# Point defects in crystals that contain titanium: calculated maximum shift of a host atom and defect formation energy

Using MACE at the MACE-MPA-0 level, we calculated the maximum shift of a host atom and defect formation energy of 13 point defects in crystals that contain titanium. The results are tabulated below.

| crystal | crystal structure | defect | max. shift of a host atom (Å) | defect formation energy (eV) |
|---|---|---|---|---|
| HfTi3O8 | C222 | Xe interstitial, cell of 37 atoms | 1.37 | 7.76 |
| La2TiZnO6 | R-3 | O vacancy, cell of 29 atoms | 0.55 | 5.27 |
| BaTiO3 | R3m | O vacancy, cell of 34 atoms | 0.36 | 4.80 |
| TiTaSi2 | Immm | Ta vacancy, +1% biaxial strain in the (010) plane, cell of 31 atoms | 0.17 | 1.17 |
| Hf3Ti3C2N4 | Cm | Hf vacancy (next to 3 C and 3 N), cell of 35 atoms | 0.14 | 4.74 |
| SrTiCuH6 | F-43m | Cu vacancy, cell of 35 atoms | 0.12 | 0.54 |
| HfTiSi4 | P2_1/m | Si vacancy (site 2 of 4), cell of 23 atoms | 0.10 | 1.78 |
| Ti2InC | P6_3/mmc | C vacancy, cell of 31 atoms | 0.07 | 3.21 |
| Ti2Al5 | R-3m | O interstitial, cell of 29 atoms | 0.05 | −5.64 |
| Ti3TaSi4 | Pmmm | Ti-on-Ta antisite, cell of 32 atoms | 0.04 | −0.67 |
| TiNbAl2Ru4 | P4/mmm | Ti-on-Al antisite (site 2 of 2), cell of 32 atoms | 0.03 | 0.03 |
| Ti | fcc | H interstitial, cell of 37 atoms | 0.03 | −0.73 |
| Ti4HgPbC2 | P-6m2 | Hg-on-Pb antisite, cell of 32 atoms | 0.01 | −0.31 |

Of the crystals listed, the Xe interstitial in HfTi3O8 has the largest maximum shift of a host atom (1.37 Å) and the Hg-on-Pb antisite in Ti4HgPbC2 the smallest (0.01 Å). Crystals with a larger maximum shift of a host atom generally have a higher defect formation energy as well, although the trend is not without exceptions.

The O interstitial in Ti2Al5 and the Hg-on-Pb antisite in Ti4HgPbC2 go against this tendency. The O interstitial in Ti2Al5 has the larger maximum shift of a host atom (0.05 Å against 0.01 Å), yet its defect formation energy is lower (−5.64 eV against −0.31 eV). Another such case is the Ta vacancy in TiTaSi2. Its maximum shift of a host atom is larger than that of the C vacancy in Ti2InC (0.17 Å and 0.07 Å respectively), yet its defect formation energy is lower (1.17 eV as opposed to 3.21 eV). All defects are treated as neutral. Their energies refer to atoms exchanged with the pure elements.